## Young's modulus and density, computed for crystals that contain oxygen

Here are 15 crystals that contain oxygen, and for each one we've got the Young's modulus and density, computed with MACE-MPA-0 using MACE 0.3.16.

| crystal | structure | Young's modulus (GPa) | density (g/cm³) |
|---|---|---|---|
| Mg3Hg5O8 | Pm | 53.4 | 7.900 |
| Zn3TeO2 | Imm2 | 66.2 | 6.010 |
| LiSnNO | Pca2_1 | 91.6 | 4.787 |
| YAuO2 | R-3m | 92.8 | 7.725 |
| K2SrSb2O7 | I4/mmm | 114.2 | 4.802 |
| SrSc2PbO6 | P4/mmm | 115.8 | 5.651 |
| BaSrIrO4 | I4mm | 123.8 | 7.554 |
| La2YScO6 | Amm2 | 130.2 | 5.492 |
| Y2TaNbO8 | Pnc2 | 139.9 | 6.090 |
| Sr2TiIrO6 | P4/mbm | 163.7 | 6.820 |
| ZrHfNbGeO8 | I-4 | 176.7 | 7.113 |
| Ba3ZrSn2O9 | Cmmm | 205.6 | 6.564 |
| Rb2TaNbO6 | P4/mmm | 276.9 | 6.576 |
| SrZrAl2O6 | P4/mmm | 303.9 | 5.293 |
| HfSi2SnO8 | Immm | 323.1 | 6.523 |

If you try to line up density against Young's modulus here, no pattern really shows up. The range of density runs from 4.787 g/cm³ for LiSnNO up to 7.900 g/cm³ for Mg3Hg5O8.